# Calculation of maximum shift of a host atom and maximum gap near the Fermi level for antimony vacancies

The table lists the maximum shift of a host atom and maximum gap near the Fermi level of 16 antimony vacancies, as calculated with r2SCAN in the unnamed plane-wave code.

| crystal | crystal structure | defect | max. shift of a host atom (Å) | max. gap near the Fermi level (eV) |
|---|---|---|---|---|
| SrSb2O6 | P-31m | Sb vacancy, cell of 26 atoms | 0.3 | 2.11 |
| NbSbO4 | Pna2_1 | Sb vacancy, cell of 47 atoms | 1.0 | 1.79 |
| NiSbO3 | R3 | Sb vacancy (site 1 of 2), cell of 39 atoms | 0.4 | 1.31 |
| Bi2Sb4Te9 | – | Sb vacancy (site 1 of 4), sheet, cell of 29 atoms | 0.3 | 0.88 |
| Al3Sb2P | Imm2 | Sb vacancy, cell of 29 atoms | 0.7 | 0.78 |
| Ga6Sb2AsP3 | C2 | Sb vacancy, cell of 47 atoms | 0.7 | 0.75 |
| Mg3Sb2 | P-3m1 | Sb vacancy, cell of 44 atoms | 0.4 | 0.66 |
| Al2Ga3Sb4As | Imm2 | Sb vacancy (site 1 of 4), cell of 49 atoms | 0.7 | 0.66 |
| NaSb | P2_1/c | Sb vacancy (site 2 of 2), cell of 31 atoms | 0.3 | 0.55 |
| Al3In4Sb7 | Cm | Sb vacancy (site 3 of 7), cell of 41 atoms | 3.0 | 0.53 |
| In3Sb2As | Imm2 | Sb vacancy, cell of 29 atoms | 0.7 | 0.46 |
| Tl3SbS3 | R3m | Sb vacancy, cell of 27 atoms | 1.2 | 0.44 |
| FeSbO4 | I-4m2 | Sb vacancy, cell of 35 atoms | 0.6 | 0.33 |
| GaSb | zinc blende | Sb vacancy, cell of 31 atoms | 0.6 | 0.26 |
| Al4GaSb5 | Imm2 | Sb vacancy (next to 3 Al and 1 Ga), cell of 49 atoms | 0.6 | 0.24 |
| ScNiSb | half-Heusler | Sb vacancy, cell of 47 atoms | 0.1 | 0.22 |

- The smallest maximum gap near the Fermi level was calculated for the Sb vacancy in ScNiSb and the largest for the Sb vacancy in SrSb2O6, with values of 0.22 eV and 2.11 eV respectively.
- Across these crystals, the maximum gap near the Fermi level gives no clear indication of the maximum shift of a host atom.
- A mean maximum gap near the Fermi level of 1.39 eV is found for the 4 crystals that contain oxygen, compared with 0.54 eV for the rest.